**Crystals that contain sulfur: calculated c-axis thermal expansion coefficient at 300 K, elastic constant C44 and Young's modulus**

Each of the 13 crystals that contain sulfur in the table was calculated with PET-OMAD-S in UPET, and the columns give the resulting c-axis thermal expansion coefficient at 300 K, elastic constant C44 and Young's modulus.

```
crystal    structure  c-axis thermal expansion coefficient at 300 K (×10⁻⁶/K)  C44 (GPa)  Young's modulus (GPa)
ZnBeS2         P-4m2                                                      6.8       60.1                  116.2
Mg2TeS          P3m1                                                      2.7        9.0                   30.8
HfGeS         P4/nmm                                                      9.3       68.1                  189.5
Zn2CdTeS2       P3m1                                                      7.8       19.7                   59.8
MgCdSeS         P3m1                                                     10.3       12.5                   39.2
InTlS2          R-3m                                                     37.1       26.2                   63.4
PbSnS2          R-3m                                                     23.6       47.2                   66.7
LiNbS2      P6_3/mmc                                                     24.2       47.0                  130.9
KNbS2       P6_3/mmc                                                      4.0       44.0                  102.5
Zn2SeS          P3m1                                                      7.0       26.1                   81.8
NaNbS2      P6_3/mmc                                                     24.6       42.8                  119.5
CsYS2           R-3m                                                     10.7       25.5                   66.2
RbLiS         P4/nmm                                                     17.1       13.8                   43.0
```

The data give no sign of a clear connection between Young's modulus and c-axis thermal expansion coefficient at 300 K. Averaged over the 3 crystals that contain zinc, the c-axis thermal expansion coefficient at 300 K is 7.2 ×10⁻⁶/K, compared with 16.4 ×10⁻⁶/K for the rest.